The table lists 11 crystals that contain magnesium. For each crystal it gives the density and volume per atom. All values were calculated with r2SCAN in VASP 6.6.1.

| crystal | density (g/cm³) | volume per atom (Å³) |
|---|---|---|
| Mg3ZnW4N8 (C2/m) | 10.490 | 9.75 |
| Sr2CaMgC4O12 (Pm) | 3.402 | 11.71 |
| MgGeSnO5 (Amm2) | 5.188 | 11.83 |
| KLaMgMoO6 (F-43m) | 5.354 | 12.23 |
| MgCdCu4 (I-4m2) | 7.643 | 14.16 |
| MgCd2SnO4 (P3m1) | 5.620 | 15.95 |
| Mg4SiGe (P4/mmm) | 2.579 | 21.24 |
| NaMg5 (P-62m) | 1.676 | 23.86 |
| MgPbSe2 (P4/mmm) | 6.303 | 25.65 |
| MgCu2GeTe4 (I-4) | 5.359 | 28.45 |
| MgBi2 (Cmcm) | 8.584 | 28.52 |

The volume per atom ranges from 9.75 Å³ to 28.52 Å³. The low end is Mg3ZnW4N8. The high end is MgBi2. There is no clear trend of the density with the volume per atom in this table.

The density follows from two numbers. One is the mean atomic mass in u. The other is the volume per atom in Å³. Their ratio times 1.6605 is the density in g/cm³. Among the crystals here, 4 contain oxygen. For these, the volume per atom averages 12.93 Å³. For all others it averages 21.66 Å³. Calculations of this kind do not show whether all of these crystals can be made. Some exist only on paper.